**Calculated change in volume per atom, distance to the site's neighbours and maximum gap near the Fermi level for zinc-doped crystals**

Each row gives change in volume per atom, distance to the site's neighbours and maximum gap near the Fermi level for one of 9 zinc-doped crystals. The numbers were calculated with PBE, using the unnamed plane-wave code.

<table>
<tr><th>crystal</th><th>crystal structure</th><th>defect</th><th>change in volume (%)</th><th>mean distance to neighbours (Å)</th><th>max. gap near the Fermi level (eV)</th></tr>
<tr><td>Ga5As4P</td><td>R3m</td><td>Zn-doped, cell of 30 atoms</td><td>−0.291</td><td>2.436</td><td>0.276</td></tr>
<tr><td>Ga2HgS4</td><td>I-4</td><td>Zn-doped, cell of 35 atoms</td><td>−1.829</td><td>2.384</td><td>1.659</td></tr>
<tr><td>MgHgS2</td><td>P-4m2</td><td>Zn-doped, cell of 32 atoms</td><td>−1.795</td><td>2.382</td><td>1.203</td></tr>
<tr><td>LiTaO3</td><td>R3c</td><td>Zn-doped, cell of 70 atoms</td><td>0.488</td><td>2.192</td><td>3.619</td></tr>
<tr><td>NbFeO4</td><td>I-4m2</td><td>Zn-doped, cell of 48 atoms</td><td>0.112</td><td>2.116</td><td>0.336</td></tr>
<tr><td>AlGa3O6</td><td>R3</td><td>Zn-doped, cell of 40 atoms</td><td>0.504</td><td>2.102</td><td>2.899</td></tr>
<tr><td>AlGaCu2O4</td><td>P-3m1</td><td>Zn-doped, cell of 32 atoms</td><td>1.119</td><td>1.971</td><td>0.711</td></tr>
<tr><td>Al2O3</td><td>C2/m</td><td>Zn-doped, cell of 40 atoms</td><td>1.286</td><td>1.924</td><td>4.192</td></tr>
<tr><td>Ba2NaCu2AgO4</td><td>P-1</td><td>Zn-doped, cell of 30 atoms</td><td>2.450</td><td>1.820</td><td>1.321</td></tr>
</table>

Where the change in volume per atom is larger, the distance to the site's neighbours is usually smaller. Zn-doped Ga5As4P breaks the pattern when set beside Zn-doped Ga2HgS4. Its change in volume per atom is larger (−0.291 % against −1.829 %). Its distance to the site's neighbours, however, is larger (2.436 Å against 2.384 Å). The mean distance to the site's neighbours is 2.021 Å for the 6 crystals that contain oxygen. It is 2.401 Å for all other entries.